What follows are calculated formation energy and elastic constant C11 for 10 crystals that contain barium. I did the calculations in MACE at the MACE-MPA-0 level. These results don't show which of the crystals can be made. Some of them exist only on paper.

```
crystal            structure  formation energy (eV/atom)  C11 (GPa)
BaMgGa                P4/nmm                      -0.318       44.2
Ba2AlOsSe6             Fm-3m                      -0.820       81.5
BaCa3O                 Pm-3m                      -0.851       26.6
Ba3GeTe4               Pm-3m                      -1.235       72.5
BaSrCuTeO2            P4/mmm                      -1.801      121.0
Ba2SrRuO6                R-3                      -2.253      130.6
BaCaGe2O6             P4/mmm                      -2.261      255.7
Ba2AlRuO6              Fm-3m                      -2.361      215.0
BaBe3O4                P-62c                      -2.828      251.6
BaTiO3      cubic perovskite                      -3.219      285.4
```

There is a loose tendency for crystals with a higher formation energy to have a lower elastic constant C11. An exception I noticed is BaMgGa: its formation energy of -0.318 eV/atom is above the -0.851 eV/atom of BaCa3O, but its elastic constant C11, 44.2 GPa, is higher than the 26.6 GPa I get for BaCa3O.

Take Ba2SrRuO6 and BaCaGe2O6: the formation energy hardly differs (-2.253 eV/atom against -2.261 eV/atom), while the elastic constant C11 goes from 130.6 GPa to 255.7 GPa. The spread in elastic constant C11 is set by BaTiO3, at 285.4 GPa, and BaCa3O, at 26.6 GPa.